## Computed gap between filled and empty levels, distance to the site's neighbours and change in volume per atom in cobalt-doped crystals that contain oxygen

For 10 cobalt-doped crystals that contain oxygen, the gap between filled and empty levels, distance to the site's neighbours and change in volume per atom were calculated with r2SCAN+rVV10, using the unnamed plane-wave code. The values are collected below.

| crystal | crystal structure | defect | gap between filled and empty levels (eV) | mean distance to neighbours (Å) | change in volume (%) |
|---|---|---|---|---|---|
| HgO | P3_221 | Co-doped, cell of 24 atoms | 0.05 | 1.90 | −3.05 |
| LiTaO3 | R3c | Co-doped, cell of 40 atoms | 0.00 | 1.93 | −1.36 |
| Bi2SeO2 | I4/mmm | Co-doped, cell of 25 atoms | 0.70 | 1.84 | −1.21 |
| SrTiO3 | I4/mcm | Co-doped, cell of 40 atoms | 0.00 | 1.95 | −0.37 |
| AlAgO2 | P6_3/mmc | Co-doped, cell of 32 atoms | 1.67 | 1.92 | −0.22 |
| Mg2Al3GaO8 | R-3m | Co-doped, cell of 28 atoms | 2.44 | 1.93 | −0.05 |
| Al2O3 | R-3c | Co-doped, cell of 70 atoms | 2.83 | 1.92 | 0.01 |
| BaCu2O2 | I4_1/amd | Co-doped, cell of 30 atoms | 0.99 | 1.81 | 0.22 |
| LiO | P6_3/mmc | Co-doped, cell of 72 atoms | 0.79 | 2.08 | 0.26 |
| GeO2 | P4_12_12 | Co-doped, cell of 24 atoms | 1.47 | 1.78 | 0.95 |

In this table the distance to the site's neighbours and the gap between filled and empty levels show no clear relation.